The table holds calculated maximum atomic spin moment and maximum gap near the Fermi level. It covers 12 point defects in crystals that contain tin. The method is r2SCAN+rVV10, and the program is VASP. Geometries were taken from an r2SCAN relaxation done beforehand.

| crystal | crystal structure | defect | max. spin moment of an atom (μB) | max. gap near the Fermi level (eV) |
|---|---|---|---|---|
| Rb2SnCl6 | Fm-3m | Bi-doped, cell of 36 atoms | 0.11 | 2.24 |
| HfSn3O8 | Pmmm | Ga-doped, cell of 24 atoms | 0.13 | 2.36 |
| Si3Sn3N8 | C2 | Ga-doped, cell of 28 atoms | 0.13 | 1.54 |
| Si3GeSn2N8 | Pm | H interstitial, cell of 29 atoms | 0.16 | 0.64 |
| Si3Ge2SnN8 | Pm | Al-doped, cell of 28 atoms | 0.24 | 2.69 |
| Si4SnC5 | P3m1 | Bi-doped, cell of 40 atoms | 0.29 | 0.32 |
| TiSn3S8 | R-3m | P-doped, cell of 24 atoms | 0.33 | 0.57 |
| Si5SnC6 | C2 | C interstitial, cell of 37 atoms | 0.42 | 0.90 |
| Sn2SeS3 | Imm2 | N-doped, cell of 24 atoms | 0.60 | 0.89 |
| GeSn3O8 | Pmmm | N-doped, cell of 24 atoms | 0.62 | 1.55 |
| Si3SnO8 | C2 | Si vacancy (site 1 of 2), cell of 23 atoms | 0.81 | 2.00 |
| SiGe2Sn3N8 | Pm | 16.7% V | 0.95 | 1.12 |

The maximum gap near the Fermi level ranges from 0.32 eV for Bi-doped Si4SnC5 to 2.69 eV for Al-doped Si3Ge2SnN8. The maximum gaps near the Fermi level and the maximum atomic spin moments in this table are not clearly related.